# Mean nearest-neighbour distance and Debye temperature of crystals that contain lead

This table holds calculated values of mean nearest-neighbour distance and Debye temperature for 11 crystals that contain lead. The calculations used MACE-MPA-0 and were run in MACE 0.3.16.

```
crystal,mean nearest-neighbour distance (Å),elastic Debye temperature (K)
Cs4GePb3Br12 (Im-3m),3.17,137
SnPb4Se2S3 (I4/mmm),2.97,194
GePb (zinc blende),2.75,129
GePb2C (P-4m2),2.46,165
PtSnPbC (P3m1),2.37,154
GeSnPb3C3 (Pmm2),2.33,245
Ba2ZrPbO6 (Fm-3m),2.30,408
Sr2ZrPbO6 (P4/m),2.23,442
Sr2TiPbO6 (P4/mmm),2.16,468
PbTiO3 (cubic perovskite),2.15,476
SrTi2PbO6 (Cmcm),2.13,522
```

In most pairs of crystals, the one with the larger mean nearest-neighbour distance has the lower Debye temperature. An exception appears between SnPb4Se2S3 (mean nearest-neighbour distance 2.97 Å, Debye temperature 194 K) and PtSnPbC (mean nearest-neighbour distance 2.37 Å, Debye temperature 154 K). The mean nearest-neighbour distance is larger for SnPb4Se2S3, but its Debye temperature is higher. The mean nearest-neighbour distance barely separates GeSnPb3C3 (2.33 Å) from Ba2ZrPbO6 (2.30 Å), while the Debye temperature does: 245 K against 408 K.